Density of states near the Fermi level and defect formation energy of 13 molybdenum vacancies, from PBEsol calculations in VASP.

```
crystal      crystal structure                                                                                defect  DOS within 0.4 eV of the Fermi level (states/eV per atom)  defect formation energy (eV)
TaV4Mo                   F-43m                                                          Mo vacancy, cell of 23 atoms                                                        1.1                          6.19
RuMo                   WC type                Mo vacancy, +1.6% biaxial strain in the (0001) plane, cell of 35 atoms                                                        1.1                          2.82
PtIrMo6                   Pm-3                                                          Mo vacancy, cell of 31 atoms                                                        1.0                          2.41
CoMo15                   Pm-3m                                            Mo vacancy (site 1 of 4), cell of 31 atoms                                                        0.8                          2.90
PtMo                   WC type                  Mo vacancy, −1% biaxial strain in the (0001) plane, cell of 35 atoms                                                        0.8                          1.63
Ag3Ir3W4Mo2                 Pm                       Mo vacancy (next to 4 Ag, 4 Ir, 1 Mo and 3 W), cell of 23 atoms                                                        0.7                          1.95
WMo7                     Im-3m                                           Mo vacancy (next to 8 Mo), cell of 31 atoms                                                        0.7                          2.97
Mo5As4                    I4/m                                           Mo vacancy (12-fold site), cell of 26 atoms                                                        0.6                          2.37
ZrMoN2                   P-6m2                Mo vacancy, −0.5% biaxial strain in the (0001) plane, cell of 35 atoms                                                        0.5                          0.67
MoN                   P6_3/mmc  Mo vacancy (site 1 of 2), −0.8% biaxial strain in the (0001) plane, cell of 31 atoms                                                        0.4                          1.40
TaWMo2P4                  Amm2                                            Mo vacancy (site 1 of 2), cell of 23 atoms                                                        0.3                          2.24
Ta2Mo2CN3                 P3m1                                            Mo vacancy (next to 6 N), cell of 31 atoms                                                        0.3                          2.01
Nb3MoN4                   Pmm2                                                          Mo vacancy, cell of 31 atoms                                                        0.2                          1.35
```

Density of states near the Fermi level and defect formation energy tend to rise together in this table. An exception is the Mo vacancy in PtMo: its density of states near the Fermi level is higher than that of the Mo vacancy in Mo5As4 (0.8 states/eV per atom against 0.6 states/eV per atom), yet its defect formation energy is lower (1.63 eV against 2.37 eV). The Mo vacancy in PtIrMo6 and the Mo vacancy in WMo7 are a further exception: the Mo vacancy in PtIrMo6 has the higher density of states near the Fermi level (1.0 states/eV per atom against 0.7 states/eV per atom), yet its defect formation energy is lower (2.41 eV against 2.97 eV). Neutral defects only, with energies taken relative to the pure elements as the source and sink of atoms.